# Results for point defects in crystals that contain bismuth: outward shift of the neighbours and maximum shift of a host atom

This table holds calculated outward shift of the neighbours and maximum shift of a host atom for 8 point defects in crystals that contain bismuth. The method was MACE-MPA-0, run in MACE 0.3.16.

| crystal | crystal structure | defect | mean outward shift of neighbours (Å) | max. shift of a host atom (Å) |
|---|---|---|---|---|
| Mg2BiSb3O12 | Cmm2 | O vacancy (site 2 of 6), cell of 35 atoms | 0.21 | 0.280 |
| Bi2Te2Se | – | Te-on-Se antisite, sheet, cell of 35 atoms | 0.10 | 0.100 |
| Ba3FeBi2O9 | P-3m1 | O vacancy (next to 1 Fe), cell of 29 atoms | 0.09 | 0.561 |
| NaBiSeS | R3m | Bi-on-Se antisite, cell of 28 atoms | 0.08 | 0.211 |
| SnBiSbTe4 | – | Sb vacancy, sheet, cell of 27 atoms | 0.01 | 0.204 |
| Bi2Se3 | – | Bi vacancy, sheet, cell of 34 atoms | 0.00 | 0.140 |
| Si3Bi4O12 | I-43d | Si-on-Bi antisite, cell of 38 atoms | -0.17 | 0.248 |
| BiFeO3 | R3c | Fe-on-Bi antisite, cell of 30 atoms | -0.22 | 0.367 |

The O vacancy in Mg2BiSb3O12 has the largest outward shift of the neighbours in the table, at 0.21 Å. The Fe-on-Bi antisite in BiFeO3 has the smallest, at -0.22 Å. Sorting by the maximum shift of a host atom does not sort the outward shift of the neighbours in any clear way.